For 15 point defects in crystals that contain molybdenum, the table shows the change in volume per atom and distance to the site's neighbours. These were obtained from PET-OMat-S calculations in UPET.

| crystal | crystal structure | defect | change in volume (%) | mean distance to neighbours (Å) |
|---|---|---|---|---|
| Mo6SbS8 | R-3 | 12.5% Cl | 4.7 | 2.5783 |
| WMoN2 | P3m1 | 25% B | 2.9 | 2.2327 |
| Zr3MoC4 | R-3m | 25% B | 2.1 | 2.3372 |
| WMo2 | CdI2 type | 16.7% Zr | 1.5 | 2.7960 |
| K2MoO4 | C2/m | Rb-doped, cell of 28 atoms | 1.5 | 2.9467 |
| GaMo6As | Pm-3 | In-doped, cell of 32 atoms | 1.2 | 2.8293 |
| MoB2 | P6/mmm | Ta-doped, cell of 24 atoms | 0.7 | 2.4228 |
| W5Mo | Cmmm | 5% Ta | 0.4 | 2.7731 |
| Mo2C | Pbcn | 6.25% W | 0.1 | 2.1126 |
| TaWMoN3 | P3m1 | C-doped, cell of 24 atoms | 0.1 | 2.1944 |
| NiMoSi | half-Heusler | 12.5% Co | -0.3 | 2.4051 |
| MoN | P6_3/mmc | Mn-doped, −0.8% biaxial strain in the (0001) plane, cell of 32 atoms | -0.4 | 2.1650 |
| Mo | bcc | 3.12% Fe | -0.7 | 2.7220 |
| CoRu6Mo3 | P3m1 | 11.1% Cr | -1.0 | 2.7523 |
| BaMoO4 | I4_1/a | Na-doped, cell of 24 atoms | -2.9 | 2.7688 |

For these crystals, the change in volume per atom and the distance to the site's neighbours appear unrelated. The distance to the site's neighbours ranges from 2.1126 Å for Mo2C with 6.25% W to 2.9467 Å for Rb-doped K2MoO4.